The table lists 18 point defects in crystals that contain barium together with their distance to the site's neighbours and change in volume per atom, calculated with PET-OMAD-S in UPET.

| crystal | crystal structure | defect | mean distance to neighbours (Å) | change in volume (%) |
|---|---|---|---|---|
| BaWO4 | I4_1/a | 12.5% Se | 2.32 | 15.1 |
| BaCu2As2 | I4/mmm | Al-doped, cell of 25 atoms | 2.49 | 2.4 |
| BaFe2AsP | I4mm | Cs-doped, cell of 25 atoms | 3.65 | 2.3 |
| BaScCuSe3 | Cmcm | I-doped, cell of 36 atoms | 2.81 | 2.1 |
| Ba3Nb2O8 | R-3m | 3.12% S | 2.29 | 1.7 |
| Ba2CuHgS4 | P4/mmm | Ga-doped, cell of 32 atoms | 2.07 | 1.3 |
| BaBiO3 | C2/m | 16.7% C | 2.23 | 1.3 |
| BaRh2As2 | I4/mmm | 25% Pt | 2.50 | 0.7 |
| Ba2SrZr3O9 | P-3m1 | Cs-doped, cell of 30 atoms | 3.01 | 0.6 |
| BaCuSi2P3 | P2_1/m | Al-doped, cell of 28 atoms | 2.38 | 0.3 |
| BaSrNb2O6 | P4/mmm | 16.7% N | 2.00 | 0.1 |
| Ba3Al3Ga2 | P6_3/mmc | Cu-doped, cell of 32 atoms | 2.48 | -0.4 |
| BaZrO3 | cubic perovskite | Sn-doped, cell of 40 atoms | 2.08 | -0.5 |
| BaFe2As2 | I4/mmm | P-doped, cell of 25 atoms | 2.17 | -0.8 |
| BaTi2As2O | P4/mmm | Na-doped, cell of 24 atoms | 3.77 | -1.0 |
| BaB6 | Pm-3m | Sr-doped, cell of 28 atoms | 3.11 | -1.2 |
| BaPtSi3 | I4mm | La-doped, cell of 25 atoms | 3.30 | -1.6 |
| Ba2CuHgO4 | P4/mmm | Y-doped, cell of 32 atoms | 2.44 | -2.5 |

Of all crystals listed, Na-doped BaTi2As2O has the largest distance to the site's neighbours (3.77 Å) and BaSrNb2O6 with 16.7% N the smallest (2.00 Å). The distance to the site's neighbours gives no reliable indication of the change in volume per atom in this set. A similar distance to the site's neighbours does not imply a similar change in volume per atom. For BaWO4 with 12.5% Se and Ba3Nb2O8 with 3.12% S the distance to the site's neighbours is 2.32 Å and 2.29 Å, while the change in volume per atom is 15.1 % and 1.7 %.